For 10 crystals that contain vanadium, we calculated the maximum atomic spin moment and degree of spin polarisation near the Fermi level with AM05, using VASP 6.6.1, and the results are collected in the table below. The crystal structures used here had been relaxed beforehand with a different method, PBEsol. The mean atomic mass in the table is not a calculated result, but follows directly from the chemical formula.

```
crystal,structure,mean atomic mass (u),max. spin moment of an atom (μB),degree of spin polarisation (%)
VWCN,I-4m2,65,0.311,4
VCuSeS,Pmm2,56,1.885,100
Ba2VSiS6,P-3m1,55,1.002,95
BiVO4,P4/mmm,54,1.013,67
V2SnPbO6,Fm-3m,52,0.281,9
ZrNbVN3,Imm2,46,0.607,17
VNiSi,half-Heusler,46,0.727,77
V3Al,Pm-3n,45,0.217,1
VO2,rutile,28,1.000,77
VBO3,R-3c,22,1.910,100
```

As a rule, though not without exceptions, a higher degree of spin polarisation near the Fermi level goes along with a larger maximum atomic spin moment in this set. Compare VNiSi with BiVO4. The degree of spin polarisation near the Fermi level is higher for VNiSi (77 % against 67 %), but the maximum atomic spin moment of VNiSi is smaller (0.727 μB against 1.013 μB).